### Summary of lattice parameter a and density for crystals of space group I4/mcm that contain oxygen

Listed are 15 crystals of space group I4/mcm that contain oxygen with their lattice parameter a and density, as calculated by PET-OMat-S in UPET 0.3.1. The column of mean atomic mass is derived from the chemical formula alone.

```
crystal,mean atomic mass (u),a (Å),density (g/cm³)
Ba3GeO5,62.7,7.436,5.772
BaZrO3,55.3,5.989,6.046
PbZrO3,69.3,5.848,7.972
SrZrO3,45.4,5.814,5.308
ScInO3,41.6,5.793,5.278
SrHfO3,62.8,5.778,7.509
SrNbO3,45.7,5.740,5.598
SrMnO3,38.1,5.458,5.425
CaTiO3,27.2,5.416,3.928
LaAlO3,42.8,5.387,6.384
ScGaO3,32.5,5.387,5.067
MnCdO3,43.1,5.305,6.577
CaMnO3,28.6,5.284,4.387
MnZnO3,33.7,5.230,5.584
ScAlO3,24.0,5.173,4.139
```

Values of the lattice parameter a range from 5.173 Å for ScAlO3 to 7.436 Å for Ba3GeO5. Crystals with a higher mean atomic mass tend to have a larger lattice parameter a as well, though not without exceptions. One departure from this is found for MnCdO3 compared with SrMnO3. The mean atomic mass is higher for MnCdO3 (43.1 u against 38.1 u), but the lattice parameter a is smaller (5.305 Å against 5.458 Å). For MnZnO3, a higher mean atomic mass is obtained than for CaTiO3 (33.7 u against 27.2 u). Even so, the lattice parameter a of MnZnO3 (5.230 Å) is smaller than that of CaTiO3 (5.416 Å), so this pair runs counter to the tendency as well. With one element moved down its group and the rest kept, the lattice parameter a grows step by step (ScAlO3 5.173 Å, ScGaO3 5.387 Å, ScInO3 5.793 Å). Ba3GeO5 and SrHfO3 have nearly the same mean atomic mass (62.7 u and 62.8 u) but clearly different values of the lattice parameter a (7.436 Å and 5.778 Å).